The table holds calculated mean nearest-neighbour distance, energy above the bulk and layer spacing for 8 sheets that contain tellurium. The method was PBE+D3(BJ), and the program was VASP 6.6.1.

```
crystal	form	mean nearest-neighbour distance (Å)	energy above the bulk (J/m²)	layer spacing (Å)
In3Te4	2 layers	2.94	0.5	13.369
GaSbTe3	2 layers	2.89	0.5	9.750
ZrTeSe	4 layers	2.75	0.5	6.352
WTe2	3 layers	2.75	0.6	6.848
CdGe2SnTe2	2 layers	2.70	0.7	12.000
PtTe	3 layers	2.61	1.0	6.546
Pt3Te3Se2S	2 layers	2.59	0.9	14.689
WTeS	4 layers	2.52	0.9	6.500
```

As a rule, the mean nearest-neighbour distance is smaller in the crystals whose energy above the bulk is higher. The rule is not strict. PtTe has a higher energy above the bulk than WTeS (1.0 J/m² against 0.9 J/m²). Yet its mean nearest-neighbour distance is larger: 2.61 Å against 2.52 Å.